Below are 15 crystals that contain nickel. Their band gap on the k-point mesh and net spin moment per atom come from calculations with PBE+U, run in VASP 6.6.1. Zero stands for any gap under 0.1 eV.

\begin{tabular}{lrr}
\hline
crystal & gap on the k-point mesh (eV) & net moment per atom (μB) \\
\hline
NiPbO3 (R3c) & 0.38 & 0.000 \\
Sr4Sc2Ni2O9 (Fmmm) & 2.22 & 0.000 \\
Sr2Ni7F18 (P-1) & 5.37 & 0.074 \\
MnFe2NiO6 (P-1) & 0.53 & 0.100 \\
Ni5MoO8 (C2/m) & 1.08 & 0.143 \\
Ba2VNi2F12 (P-1) & 2.16 & 0.176 \\
Ba2Sc2NiO6 (I4mm) & 0.53 & 0.182 \\
Ni6MoO12 (R-3) & 0.00 & 0.316 \\
MnIn3Ni2O9 (Cmcm) & 0.52 & 0.400 \\
V2NiPtO6 (Pbam) & 0.00 & 0.422 \\
Ba3MnNiO6 (C2/c) & 0.54 & 0.455 \\
Li3Cr3NiO8 (R-3m) & 0.43 & 0.600 \\
Ca4EuNi5 (P2\_1/m) & 0.00 & 0.704 \\
Eu2YMg6Ni9 (P6/mmm) & 0.00 & 0.790 \\
GdNi2Ge (P6\_3/mmc) & 0.00 & 1.826 \\
\hline
\end{tabular}

Sorting the rows by band gap on the k-point mesh reveals a pattern. Crystals whose band gap on the k-point mesh is larger tend to have a net spin moment per atom that is smaller, though not in every case. Ba3MnNiO6 and NiPbO3 go against this tendency. Ba3MnNiO6 has the larger band gap on the k-point mesh of the two (0.54 eV and 0.38 eV), but its net spin moment per atom of 0.455 μB is larger than that of NiPbO3, which is 0.000 μB.